The table below gathers 18 films with (100) faces and gives their ionisation energy and electron affinity, all calculated with PBEsol in GPAW 26.7.0. The crystal structures used here had previously been brought to equilibrium with PBE.

```
crystal           crystal structure                     film  ionisation energy (eV)  electron affinity (eV)
CsClO3(100)                  Pmn2_1                   13.1 Å                   6.258                     1.0
Al2O3(100)                     C2/m                   11.6 Å                   6.992                     2.7
Al3Ga2As3P2(100)               Imm2                    4.0 Å                   5.547                     3.6
Ga2InAsP2(100)                 Imm2                    4.0 Å                   5.436                     3.7
ZnSO4(100)                      I-4                   10.0 Å                   8.067                     3.8
ZrTiO4(100)                   I-4m2                    3.9 Å                   7.246                     3.8
SnPbSe2(100)                 P4/nmm                    6.5 Å                   4.458                     3.9
In3SbAsP(100)                  Imm2                   11.1 Å                   4.599                     4.2
Al2GaAs3(100)                     –  10 Å, As at the surface                   5.239                     4.5
Al6Sb2AsP3(100)                  C2                   18.4 Å                   5.219                     4.5
CoAuAs2S2(100)                 P2_1                    5.9 Å                   4.636                     4.6
MgZnF4(100)                    Cmmm                   10.1 Å                   8.752                     4.7
TiO2(100)                      C2/m                   11.7 Å                   7.554                     4.8
HfSiSe(100)                  P4/nmm                    3.6 Å                   4.871                     4.8
Ga2SbAsP2(100)                 Imm2                    3.9 Å                   5.019                     4.9
AlGa4P5(100)                   Imm2                    5.8 Å                   5.522                     5.1
Ga2O3(100)                     C2/m                    6.1 Å                   7.111                     5.1
CoP2(100)                    P2_1/c                   10.1 Å                   5.237                     5.2
```

The electron affinity spans a range from 1.0 eV for CsClO3(100) up to 5.2 eV for CoP2(100). The electron affinity and the ionisation energy show no clear connection in this table.